Values of work function and density of states near the Fermi level for films with (100) faces

We calculated the work function and density of states near the Fermi level of 10 films with (100) faces with PBEsol, using Quantum ESPRESSO, and collected the results in this table.

| crystal | crystal structure | film | work function (eV) | DOS within 0.2 eV of the Fermi level (states/eV per atom) |
|---|---|---|---|---|
| RuB2(100) | – | 7 Å, Ru at the surface | 4.979 | 0.3 |
| TiTa2C3(100) | C2/m | 19.8 Å | 3.730 | 0.3 |
| BaAl4(100) | I4/mmm | 9.0 Å | 3.536 | 0.5 |
| Ti2TaSi6(100) | – | 7 Å, Ta at the surface | 4.209 | 0.6 |
| NiPdGe(100) | Pmn2_1 | 7.8 Å | 4.872 | 0.6 |
| RuMoGe2(100) | P2_1 | 14.7 Å | 4.635 | 0.7 |
| Zr2Si(100) | I4/mcm | 6.6 Å | 2.826 | 0.9 |
| Hf4CuAg(100) | C2/m | 22.7 Å | 3.967 | 1.0 |
| Ta2W(100) | Fmmm | 9.7 Å | 4.043 | 1.2 |
| Co2NiPt3(100) | C2/m | 6.5 Å | 5.458 | 1.4 |

In this table, the density of states near the Fermi level and the work function don't seem to be related in any clear way. Co2NiPt3(100) comes out on top for work function with 5.458 eV, while Zr2Si(100) sits at the bottom with 2.826 eV.